This table gives calculated values of the mean nearest-neighbour distance, effective hole mass and effective electron mass for 10 crystals that contain magnesium, obtained with PBE in VASP 6.6.1.

| crystal | structure | mean nearest-neighbour distance (Å) | hole mass (mₑ) | electron mass (mₑ) |
|---|---|---|---|---|
| MgZnCd3Te4Se | C222 | 2.73 | 0.20 | 0.1 |
| Mg2Zn2TeS3 | P3m1 | 2.45 | 0.41 | 0.2 |
| Mg4Zn4TeSe7 | Pm | 2.54 | 0.51 | 0.1 |
| CaMgCdS3 | P-62m | 2.59 | 0.71 | 0.3 |
| Mg3Zn2Be3S8 | C2/m | 2.27 | 0.80 | 0.6 |
| SrMgF4 | P4/mmm | 2.30 | 2.12 | 0.5 |
| MgHfTa2O8 | P2 | 1.97 | 2.27 | 1.3 |
| Mg4HfSi2SnN8 | P1 | 1.92 | 2.55 | 0.3 |
| MgCu2O4 | I4_1/a | 1.90 | 2.84 | 2.5 |
| YMg4NbO8 | I-4 | 1.91 | 3.92 | 0.6 |

The mean nearest-neighbour distance is largest for MgZnCd3Te4Se (2.73 Å) and smallest for MgCu2O4 (1.90 Å). There is a general tendency for the effective hole mass to be smaller where the mean nearest-neighbour distance is larger. CaMgCdS3 and Mg2Zn2TeS3 run against this tendency. Although the mean nearest-neighbour distance of CaMgCdS3 is larger, 2.59 Å as against 2.45 Å, its effective hole mass (0.71 mₑ) is larger than that of Mg2Zn2TeS3 (0.41 mₑ).